**Density of states near the Fermi level and Fermi velocity of crystals that contain platinum**

Listed are 10 crystals that contain platinum with their density of states near the Fermi level and Fermi velocity, as calculated with r2SCAN in GPAW. Structures had previously been relaxed with PBE. Mean atomic mass is fixed by the formula and needs no calculation.

```
crystal	DOS within 0.2 eV of the Fermi level (states/eV per atom)	mean Fermi velocity (×10⁵ m/s)	mean atomic mass (u)
Al2Pt (antifluorite)	0.4	10.4	83
Al2CuPt (P4mm)	0.2	8.9	78
Al2PtRh (P4/mmm)	0.4	6.3	88
Fe2PdPt (P4/mmm)	0.6	5.2	103
KInPt (half-Heusler)	0.5	4.7	116
InPt3 (Cu3Au type)	0.7	4.1	175
FePt3 (Cu3Au type)	0.7	4.0	160
MnGaPtOs (F-43m)	0.5	3.4	127
NiPt (WC type)	1.2	2.9	127
PtMoSi (half-Heusler)	1.3	2.4	106
```

PtMoSi has the lowest Fermi velocity (2.4 ×10⁵ m/s), and Al2Pt the highest (10.4 ×10⁵ m/s). In most cases the density of states near the Fermi level is lower where the Fermi velocity is higher. Although the Fermi velocity of InPt3 is higher than that of MnGaPtOs (4.1 ×10⁵ m/s against 3.4 ×10⁵ m/s), its density of states near the Fermi level is higher (0.7 states/eV per atom against 0.5 states/eV per atom).